We calculated the ionisation energy, electron affinity and band gap of 7 films that contain cadmium with PBEsol in GPAW and give the results in the table. Structural relaxation was done first, with LDA, and the calculations here were run on the resulting structures.

| crystal | crystal structure | film | ionisation energy (eV) | electron affinity (eV) | band gap (eV) |
|---|---|---|---|---|---|
| Cd2TeS(11-20) | P3m1 | 4.3 Å | 5.761 | 3.43 | 2.33 |
| Cd2TeSe(11-20) | P3m1 | 6.6 Å | 5.596 | 3.84 | 1.76 |
| CdPbTeSe(11-20) | R3m | 4.2 Å | 4.914 | 3.53 | 1.38 |
| CdTe(110) | zinc blende | 11.4 Å | 5.207 | 3.86 | 1.35 |
| ZnCd2Te2Se(010) | Imm2 | 10.9 Å | 5.129 | 4.01 | 1.12 |
| ZnCdO2(11-20) | R3m | 8.3 Å | 5.644 | 4.87 | 0.78 |
| MnCdTe2(11-20) | P-3m1 | 4.1 Å | 4.978 | 4.51 | 0.46 |

As a tendency, the crystals with the larger electron affinities are those with the smaller band gaps, with some exceptions. One case against the tendency: Cd2TeSe(11-20) has an electron affinity of 3.84 eV and CdPbTeSe(11-20) one of 3.53 eV, but the band gap of Cd2TeSe(11-20) (1.76 eV) is larger than that of CdPbTeSe(11-20) (1.38 eV). No crystal here has a band gap above that of Cd2TeS(11-20), which is 2.33 eV, and none has one below that of MnCdTe2(11-20), which is 0.46 eV.